The following table holds maximum shift of a host atom, density of states near the Fermi level, outward shift of the neighbours and defect formation energy of 9 point defects in crystals that contain aluminium, as computed with PBEsol in the unnamed code.

| crystal | crystal structure | defect | max. shift of a host atom (Å) | DOS within 0.4 eV of the Fermi level (states/eV per atom) | mean outward shift of neighbours (Å) | defect formation energy (eV) |
|---|---|---|---|---|---|---|
| LaAl2Ge2 | P-3m1 | Ge-on-Al antisite, −1.5% biaxial strain in the (0001) plane, cell of 45 atoms | 0.09 | 0.368 | 0.02 | 0.7 |
| Ti4Al2WC3 | R3m | W-on-Ti antisite (site 3 of 4), cell of 40 atoms | 0.03 | 0.383 | -0.01 | 0.8 |
| Al10Co3PtRh | Pm | Pt-on-Co antisite (next to 8 Al, 1 Co and 1 Rh), cell of 30 atoms | 0.11 | 0.410 | 0.07 | -0.6 |
| Al5Co2Ni3 | Cmmm | Al-on-Ni antisite (site 1 of 2), cell of 40 atoms | 0.14 | 0.469 | 0.11 | 1.7 |
| AlNi | CsCl type | Ni-on-Al antisite, cell of 32 atoms | 0.06 | 0.475 | 0.01 | -0.3 |
| BaAl2 | cubic Laves | Ba vacancy, cell of 23 atoms | 0.15 | 0.533 | -0.04 | 1.4 |
| AlW2N | P6_3/mmc | Al vacancy, cell of 31 atoms | 0.03 | 0.540 | 0.00 | 1.9 |
| Al7AgPt5Ru2 | R3m | Pt vacancy (site 5 of 5), cell of 44 atoms | 1.44 | 0.553 | 0.06 | 1.8 |
| AlRu | CsCl type | Al vacancy, cell of 31 atoms | 0.07 | 0.828 | -0.07 | 3.3 |

The density of states near the Fermi level and the defect formation energy tend to rise together here: a higher density of states near the Fermi level usually comes with a higher defect formation energy. Not every pair follows the pattern. For the Pt-on-Co antisite in Al10Co3PtRh and the Ge-on-Al antisite in LaAl2Ge2, the densities of states near the Fermi level are 0.410 states/eV per atom and 0.368 states/eV per atom, so the Pt-on-Co antisite in Al10Co3PtRh has the higher density of states near the Fermi level, yet the defect formation energies are -0.6 eV and 0.7 eV, and the defect formation energy of the Pt-on-Co antisite in Al10Co3PtRh is the lower one. We treat the defects as neutral and take their energies for atoms exchanged with the pure elements.